For 21 films that contain iron, I calculated the maximum atomic spin moment, density of states near the Fermi level and work function with r2SCAN as implemented in the unnamed plane-wave code. The results are collected in the following table.

```
crystal          crystal structure                     film  max. spin moment of an atom (μB)  DOS within 0.2 eV of the Fermi level (states/eV per atom)  work function (eV)
Sr2FeO3(001)                  Immm                   12.4 Å                             3.455                                                      0.117                1.36
Al3Fe4(101)                 I4/mmm                    8.7 Å                             3.011                                                      0.535                3.97
AlIn2Fe4(001)                    –  10 Å, In at the surface                             2.705                                                      0.620                4.00
Fe2Co3Ge(10-10)              P-3m1                    6.9 Å                             3.251                                                      0.395                4.38
Al5Fe3(110)                 P4/mmm                    4.1 Å                             2.506                                                      0.456                4.40
FeSn(10-11)                 P6/mmm                   11.5 Å                             2.898                                                      0.463                4.45
FeCo8Ni3(10-10)              P-31m                   11.1 Å                             2.891                                                      0.803                4.48
Fe3Pt(311)              Cu3Au type                    4.4 Å                             3.287                                                      0.731                4.54
FeNi3(311)              Cu3Au type                    4.2 Å                             3.304                                                      0.699                4.60
FeNi(110)                   P4/mmm                    7.0 Å                             3.239                                                      0.886                4.61
Fe3Co5Ag2(110)                   –  10 Å, Ag at the surface                             3.032                                                      0.544                4.64
FeCo4Ni4(001)               I4/mmm                    5.2 Å                             3.290                                                      0.997                4.65
Al2Fe3Co5(110)                   –  10 Å, Al at the surface                             3.024                                                      0.251                4.72
Ba2FeBiO6(110)               Fm-3m                   11.7 Å                             2.871                                                      0.044                4.76
FeRu4(10-10)                     –  12 Å, Fe at the surface                             3.172                                                      0.930                4.77
Fe3Co5Mo2(110)                   –  10 Å, Mo at the surface                             3.068                                                      0.618                4.77
Fe2Co3Pt(100)                    –   8 Å, Pt at the surface                             3.064                                                      0.689                4.81
FeCo(110)                CsCl type                    6.0 Å                             3.107                                                      0.585                4.90
Fe3Co5Pd2(110)                   –  10 Å, Pd at the surface                             2.996                                                      0.651                4.91
Fe2Co3(0001)                     –  10 Å, Fe at the surface                             2.898                                                      0.990                5.06
Fe3Co5Pt2(110)                   –  10 Å, Pt at the surface                             3.057                                                      0.579                5.22
```

The maximum atomic spin moment ranges from 2.506 μB for Al5Fe3(110) to 3.455 μB for Sr2FeO3(001). The maximum atomic spin moments show no clear dependence on the densities of states near the Fermi level in this table. Of the crystals in the table, 4 contain aluminium. Their mean maximum atomic spin moment is 2.812 μB, while that of the others is 3.111 μB.